Calculated distance to the site's neighbours and change in volume per atom for point defects in crystals that contain titanium

What follows is a table of distance to the site's neighbours and change in volume per atom for 12 point defects in crystals that contain titanium, computed with GFN1-xTB in tblite.

| crystal | crystal structure | defect | mean distance to neighbours (Å) | change in volume (%) |
|---|---|---|---|---|
| Ti2N | I4_1/amd | Se-doped, cell of 30 atoms | 2.4252 | 5.230 |
| Ti2C | I4_1/amd | P-doped, cell of 24 atoms | 2.3639 | 4.054 |
| Ti4C3N | R-3m | S-doped, cell of 32 atoms | 2.3123 | 3.868 |
| Ti5CN4 | R-3m | 20% Zr | 2.1427 | 1.847 |
| Ti6CN5 | C2/m | O-doped, cell of 24 atoms | 2.1532 | 0.699 |
| Ti2CN | C2/m | 12.5% O | 2.1754 | 0.502 |
| TiC | rock salt | F-doped, cell of 54 atoms | 2.2398 | 0.472 |
| TiN | rock salt | 12.5% Zr | 2.1584 | 0.009 |
| Ti8C5 | R-3m | Sc-doped, cell of 26 atoms | 2.3156 | -0.036 |
| Ti2O | CdI2 type | 25% N | 2.1266 | -1.087 |
| Ti | hcp | Rh-doped, cell of 36 atoms | 2.9000 | -1.317 |
| TiS2 | Fd-3m | Ta-doped, cell of 48 atoms | 2.3901 | -2.158 |

For Ta-doped TiS2 the change in volume per atom is -2.158 %, the smallest in the set, whereas Se-doped Ti2N reaches 5.230 %, the largest. No clear trend links distance to the site's neighbours to change in volume per atom in this set.